The table below gives the maximum gap near the Fermi level and defect formation energy of 16 point defects in crystals that contain silver, calculated with r2SCAN in the unnamed code.

```
crystal        crystal structure                                             defect  max. gap near the Fermi level (eV)  defect formation energy (eV)
CsAgC2                  P4_2/mmc                   O interstitial, cell of 33 atoms                               2.436                        -1.739
CuAgBr2                    P-4m2                Ag-on-Cu antisite, cell of 32 atoms                               0.773                        -0.180
CdAg2GeTe4                   I-4                Cd-on-Ge antisite, cell of 32 atoms                               0.572                         0.087
ZnGaAgSe3                     Cm                Zn-on-Ga antisite, cell of 36 atoms                               0.700                         0.353
AgAuO                       Cmme                Au-on-Ag antisite, cell of 24 atoms                               0.792                         0.427
Ag10SbPS8                     Cm         Ag vacancy (site 3 of 6), cell of 39 atoms                               1.264                         0.502
Cu3AgO2                     R-3m                   H interstitial, cell of 25 atoms                               0.743                         0.899
Cu2AgAsS4                  I-42m                   H interstitial, cell of 41 atoms                               0.460                         0.908
AgReO4                    I4_1/a                       Ag vacancy, cell of 47 atoms                               2.576                         1.871
Ag2ReTcO8                    I-4         Ag vacancy (site 1 of 2), cell of 23 atoms                               2.114                         1.916
Ag2HgSiTe2Se2                 C2                Se-on-Si antisite, cell of 32 atoms                               0.528                         2.198
NaLiAg2Cl4                  Pmm2                  Ag interstitial, cell of 33 atoms                               1.849                         2.445
InAgSe2                    I-42d                Ag-on-In antisite, cell of 32 atoms                               0.372                         2.527
La5AgTe8                     I-4  Ag-on-Te antisite (site 1 of 2), cell of 28 atoms                               0.910                         2.801
CsAgO                     I4/mmm                        O vacancy, cell of 35 atoms                               1.571                         2.896
ScZrAgSe4                   Imma                       Sc vacancy, cell of 27 atoms                               0.627                         7.244
```

In this table the defect formation energy and the maximum gap near the Fermi level show no clear relation.

The defects are neutral, and their energies are for atoms exchanged with the pure elements.